## Band gaps across crystals of space group I-4

We ran WC in FLEUR on 19 crystals of space group I-4. What came out is the band gaps you see in the table. Before these runs, the structures had already been relaxed, using r2SCAN. The mean atomic mass is just the formula, worked out. No calculation needed.

```
crystal      mean atomic mass (u)  band gap (eV)
GaInAu2S4                      88            0.0
MgCdPb2P4                      84            0.0
CuAgHgSnSe4                   101            0.0
ZnCuAgSnS4                     60            0.0
AlCuHg2Se4                    101            0.0
ZnCu2PbS4                      66            0.0
SrCdSn2P4                      70            0.2
AlCd2CuSe4                     79            0.4
GaInAg2S4                      66            0.6
MgCdSn2P4                      62            0.8
GaAuSnS4                       73            0.8
Be2SiSnP4                      36            0.9
Ag2HgI4                       132            1.1
YGa2InN4                       50            1.2
GaAgSnS4                       61            1.4
MgCdSi2P4                      40            1.4
Li2HgI4                       103            2.0
Na2HgI4                       108            2.2
ZnGa2S4                        48            2.3
```

Now group them. Crystals that contain iodine: 3 of them, mean band gap 1.8 eV. All the others: mean band gap 0.6 eV. The band gap doesn't tell you much about the mean atomic mass here. They aren't related in any clear way.